### Fermi velocities for a set of crystals of two elements

The Fermi velocities in the following table were computed in GPAW 26.7.0 with PBE, for 14 crystals of two elements. The relaxation of the structures was done separately, with LDA, before these calculations. The mean atomic mass column does not come from the calculations but from the chemical formula.

```
crystal    structure  mean atomic mass (u)  mean Fermi velocity (×10⁵ m/s)
TiS          WC type                    40                             2.3
NiAg         WC type                    83                             3.3
CoMo2       fluorite                    84                             3.4
GaPt3     Cu3Au type                   164                             3.6
InPt3     Cu3Au type                   175                             4.0
AgPt3     Cu3Au type                   173                             4.4
ZnPt3     Cu3Au type                   163                             4.5
NbAs       rock salt                    84                             5.6
BiSb     zinc blende                   165                             5.6
CuW             Cmme                   124                             5.8
AgSe            C2/c                    93                             6.3
NbP        rock salt                    62                             7.0
GaP        NiAs type                    50                             7.6
W2Mo           P-3m1                   155                             8.0
```

Comparing the mean atomic mass with the Fermi velocity, there is no clear relation between them for this set of crystals. The Fermi velocity ranges from 2.3 ×10⁵ m/s for TiS to 8.0 ×10⁵ m/s for W2Mo.